## Table of minimum direct gaps for crystals that contain hafnium

Calculations with MS2 in VASP 6.6.1 gave the minimum direct gaps of 6 crystals that contain hafnium. These values are collected in the table. All structures had first been relaxed with PBE+D3(BJ). Mean atomic mass depends only on the formula. It is not a result of the calculations.

```
crystal            mean atomic mass (u)  minimum direct gap (eV)
HfSeS (P3m1)                       96.5                     1.74
ZrHfSe4 (P2_1/m)                   97.6                     0.49
HfTiI8 (P2)                       124.2                     1.38
HfSb2H2O6 (P-3m1)                  47.3                     3.37
HfSnSeS3 (P3m1)                    78.7                     1.81
ZrHf3Se8 (C2/m)                   104.9                     0.45
```

The mean atomic mass tends to fall as the minimum direct gap rises. It is mostly lower where the minimum direct gap is larger. Check HfTiI8 and ZrHfSe4 for yourself. HfTiI8 has the larger minimum direct gap (1.38 eV, against 0.49 eV for ZrHfSe4), yet its mean atomic mass (124.2 u) is higher than that of ZrHfSe4 (97.6 u). The minimum direct gap is largest for HfSb2H2O6 and smallest for ZrHf3Se8. The values are 3.37 eV and 0.45 eV.